Calculated values of the maximum atomic spin moment and mean nearest-neighbour distance for 19 films with (110) faces are summarized below. The calculations used PBEsol as implemented in the unnamed code.

```
crystal          crystal structure                    film  max. spin moment of an atom (μB)  mean nearest-neighbour distance (Å)
LiMnPd2(110)               Heusler                   6.4 Å                               3.9                                 2.56
Mn2GaCo(110)                 F-43m                   4.0 Å                               3.8                                 2.49
MnCoSb4(110)                  P2/m                  11.4 Å                               3.0                                 2.50
FeNi2(110)                  I4/mmm                   5.2 Å                               3.0                                 2.43
Fe2CoNi2(110)               I4/mmm                   7.0 Å                               2.9                                 2.42
MnFeCoSi(110)                    –  8 Å, Fe at the surface                               2.8                                 2.35
Fe5Co2Ni3(110)                P2/m                   4.3 Å                               2.8                                 2.38
Fe3Sn(110)                   Fm-3m                   8.4 Å                               2.6                                 2.48
Co2As2O7(110)                 C2/m                   9.9 Å                               2.5                                 1.76
CoCuPt2(110)                  Pmmm                   4.3 Å                               2.1                                 2.53
Co2NiMo2(110)               I4/mmm                   7.4 Å                               1.2                                 2.41
Ni3Pd(110)                       –  8 Å, Pd at the surface                               0.8                                 2.44
Al5Co4Pt(110)               P4/mmm                   7.9 Å                               0.6                                 2.44
Zn2CuPbO4(110)                   –  8 Å, Pb at the surface                               0.4                                 1.90
Ni4Ag3Au11(110)                  –  8 Å, Ni at the surface                               0.4                                 2.57
Ti3Au2Pt(110)                    –  7 Å, Pt at the surface                               0.4                                 2.61
Ni2Cu5(110)                      –  9 Å, Ni at the surface                               0.3                                 2.41
Ti2Co(110)                  I4/mmm                  10.4 Å                               0.1                                 2.45
TaAlCo2(110)               Heusler                   6.2 Å                               0.0                                 2.47
```

For these crystals, knowing the mean nearest-neighbour distance says little about the maximum atomic spin moment.